The numbers below are calculated, not measured. They give density and volume per atom for 11 crystals of space group P-4m2 that contain silicon, from PBE runs in VASP 6.6.1. The mean atomic mass follows from the formula alone. The calculations don't give it.

```
crystal	density (g/cm³)	mean atomic mass (u)	volume per atom (Å³)
Si3Sn	3.5	50.74	23.9
SiGe7	4.7	67.06	23.5
Ga2SiS	3.7	49.90	22.3
LuIn2Au2Si	10.5	137.77	21.7
Si3Ge	3.1	39.22	21.2
Y2SiO	4.4	55.47	20.8
HfWSi3	7.6	89.32	19.6
AlSi2	2.7	27.72	17.2
CaSi3N2	2.6	25.39	16.1
Si3C	2.7	24.07	14.9
CdSiN2	5.8	42.13	12.1
```

If you sort by density, the mean atomic mass mostly rises along with it. A higher density tends to mean a higher mean atomic mass. It doesn't hold for every pair. CdSiN2 has a density of 5.8 g/cm³ and Si3Sn one of 3.5 g/cm³. Still, the mean atomic mass of CdSiN2 (42.13 u) is lower than that of Si3Sn (50.74 u). Each atom in Si3Sn takes up 23.9 Å³, in CdSiN2 only 12.1 Å³. So Si3Sn is less dense, although its atoms are heavier. CaSi3N2 has the lowest density here, 2.6 g/cm³. At the other end is LuIn2Au2Si, with 10.5 g/cm³.